# Crystals with the cubic perovskite structure and their density of states near the Fermi level and lattice parameter a

The table below lists the density of states near the Fermi level and lattice parameter a of 19 crystals with the cubic perovskite structure. All values were calculated with r2SCAN in VASP.

| crystal | DOS within 0.2 eV of the Fermi level (states/eV per atom) | a (Å) |
|---|---|---|
| MgCrO3 | 0.746 | 3.708 |
| MgVO3 | 0.310 | 3.728 |
| InFeO3 | 0.436 | 3.776 |
| TiVO3 | 0.635 | 3.812 |
| BiFeO3 | 0.404 | 3.870 |
| AgHgH3 | 0.155 | 3.891 |
| CaRuO3 | 0.223 | 3.900 |
| KWO3 | 0.203 | 3.934 |
| LaTiO3 | 0.408 | 3.935 |
| SrTaO3 | 0.229 | 4.038 |
| BaBiO3 | 0.153 | 4.378 |
| SrSnS3 | 0.395 | 5.005 |
| KTaSe3 | 0.384 | 5.084 |
| CsNbSe3 | 0.436 | 5.160 |
| CsInCl3 | 0.170 | 5.408 |
| NaHgBr3 | 0.146 | 5.542 |
| KHgBr3 | 0.148 | 5.561 |
| RbHgBr3 | 0.150 | 5.577 |
| CsHgBr3 | 0.154 | 5.610 |

A tendency was apparent for the lattice parameter a to be smaller in crystals whose density of states near the Fermi level was higher. A comparison of CsNbSe3 and AgHgH3 gave a contrary result: CsNbSe3 had a higher density of states near the Fermi level (0.436 states/eV per atom, against 0.155 states/eV per atom for AgHgH3), but its lattice parameter a was larger (5.160 Å, against 3.891 Å). A similar density of states near the Fermi level did not imply a similar lattice parameter a: AgHgH3 and CsHgBr3, with 0.155 states/eV per atom and 0.154 states/eV per atom, had a lattice parameter a of 3.891 Å and 5.610 Å respectively.